### Defect formation energy, gap between filled and empty levels, maximum shift of a host atom and outward shift of the neighbours of point defects in crystals that contain caesium

This table contains 8 point defects in crystals that contain caesium. Their defect formation energy, gap between filled and empty levels, maximum shift of a host atom and outward shift of the neighbours were computed with r2SCAN in the unnamed plane-wave code.

| crystal | crystal structure | defect | defect formation energy (eV) | gap between filled and empty levels (eV) | max. shift of a host atom (Å) | mean outward shift of neighbours (Å) |
|---|---|---|---|---|---|---|
| Cs2SnI5Br | I4mm | I-on-Sn antisite, cell of 36 atoms | 3.7 | 0.00 | 0.2 | 0.15 |
| Cs3NbO8 | I-42m | Cs vacancy (8-fold site), cell of 47 atoms | 4.2 | 0.00 | 0.2 | 0.08 |
| CsGeI3 | R3m | Ge vacancy, cell of 44 atoms | 1.2 | 0.11 | 0.4 | 0.22 |
| CsRbNi2Cl6 | P-6m2 | Cl vacancy (site 1 of 2), cell of 29 atoms | 2.7 | 0.55 | 0.2 | 0.07 |
| CsVBr3 | P6_3/mmc | Br vacancy, cell of 29 atoms | 3.7 | 1.48 | 0.1 | -0.02 |
| Cs2MnTe2 | Ibam | Te vacancy, cell of 29 atoms | 3.8 | 1.42 | 0.4 | -0.30 |
| CsCaH3 | R-3m | Ca vacancy, −1% biaxial strain in the (111) plane, cell of 44 atoms | 7.7 | 0.00 | 0.2 | 0.09 |
| CsFeS2 | Immm | Fe vacancy, cell of 31 atoms | 4.4 | 0.13 | 0.2 | -0.05 |

Crystals with a larger gap between filled and empty levels tend to have a smaller outward shift of the neighbours. An exception is formed by the Ge vacancy in CsGeI3 and the Cs vacancy in Cs3NbO8: the Ge vacancy in CsGeI3 has the larger gap between filled and empty levels (0.11 eV against 0.00 eV), yet its outward shift of the neighbours is larger (0.22 Å against 0.08 Å). All defects are taken as neutral. Their energies are given for atoms exchanged with the pure elements.